Young's modulus, basal-plane thermal expansion coefficient at 300 K and Grüneisen parameter computed for crystals of three elements

Calculations with PBEsol in VASP yielded the Young's modulus, basal-plane thermal expansion coefficient at 300 K and Grüneisen parameter of 6 crystals of three elements, which are listed below.

| crystal | Young's modulus (GPa) | basal-plane thermal expansion coefficient at 300 K (×10⁻⁶/K) | Grüneisen parameter at 300 K |
|---|---|---|---|
| NiRu2Mo (P-6m2) | 315.5 | 8.03 | 2.308 |
| CoPtO2 (R-3m) | 288.7 | 6.15 | 1.463 |
| BaAgBi (P6_3/mmc) | 61.5 | 14.77 | 1.245 |
| ZnHgS2 (P3m1) | 60.2 | 5.40 | 0.487 |
| Cd2TeS (P3m1) | 38.2 | 6.54 | 0.477 |
| MgHgS2 (P3m1) | 44.3 | 3.09 | 0.277 |

Among the crystals considered, NiRu2Mo has the highest Young's modulus (315.5 GPa) and Cd2TeS the lowest (38.2 GPa). The Young's modulus tends to be higher where the Grüneisen parameter is larger, although the trend is not strict. Not all crystals follow this pattern. The Grüneisen parameter is larger for Cd2TeS (0.477) than for MgHgS2 (0.277), whereas the Young's modulus of Cd2TeS (38.2 GPa) is lower than that of MgHgS2 (44.3 GPa).